## Summary of density of states near the Fermi level and volume per atom for crystals of space group Pmma

Calculations with r2SCAN in VASP 6.6.1 were carried out for 11 crystals of space group Pmma, and the resulting density of states near the Fermi level and volume per atom are collected below.

```
crystal  DOS within 0.2 eV of the Fermi level (states/eV per atom)  volume per atom (Å³)
NbCd                                                         0.725                19.071
NbIr                                                         0.902                15.974
TaMoN2                                                       0.445                10.368
VMoN2                                                        0.484                 9.342
IrMo                                                         0.662                14.786
AlMoN2                                                       0.375                 9.431
Pb2SO                                                        0.028                21.742
HfNiSi2                                                      0.364                14.936
IrW                                                          0.590                14.951
NbMoN2                                                       0.441                10.406
WMoN2                                                        0.415                10.064
```

- Of the crystals listed, NbIr has the highest density of states near the Fermi level, at 0.902 states/eV per atom, and Pb2SO the lowest, at 0.028 states/eV per atom.
- No clear relation between the volume per atom and the density of states near the Fermi level is found in this table.
- The series VMoN2 0.484 states/eV per atom, NbMoN2 0.441 states/eV per atom, TaMoN2 0.445 states/eV per atom, in which one element is exchanged down its group, shows the density of states near the Fermi level rising at some steps and falling at others.